Crystals of space group Pmm2 compared by minimum direct gaps

Below are minimum direct gaps of 12 crystals of space group Pmm2. None of the values is measured. They were computed in VASP with mBJ. All crystal structures come from an earlier relaxation with PBEsol. The formula determines the mean atomic mass. No calculation was involved.

```
crystal     minimum direct gap (eV)  mean atomic mass (u)
SrCaTi2O6                     3.245                 31.94
Mg3ZnO4                       4.817                 25.29
Sr2NbBiO6                     2.543                 57.31
GaInSbAs                      0.287                 95.31
SrMgZrHfO6                    4.710                 47.76
Mg4TeSe2S                     3.165                 51.85
Cd4TeSe2S                     1.741                 95.91
CaTi2PbO6                     3.186                 43.90
Ta3SbO10                      2.905                 58.90
CaMgAsI                       2.346                 66.55
ZrHfPb2O6                     3.727                 78.01
HfPbSO2                       2.223                 89.95
```

Sorting by mean atomic mass roughly reverses the order by minimum direct gap. The crystals with a higher mean atomic mass mostly show a smaller minimum direct gap. ZrHfPb2O6 and Sr2NbBiO6 form an exception. ZrHfPb2O6 has a higher mean atomic mass (78.01 u against 57.31 u). Its minimum direct gap is larger all the same (3.727 eV against 2.543 eV).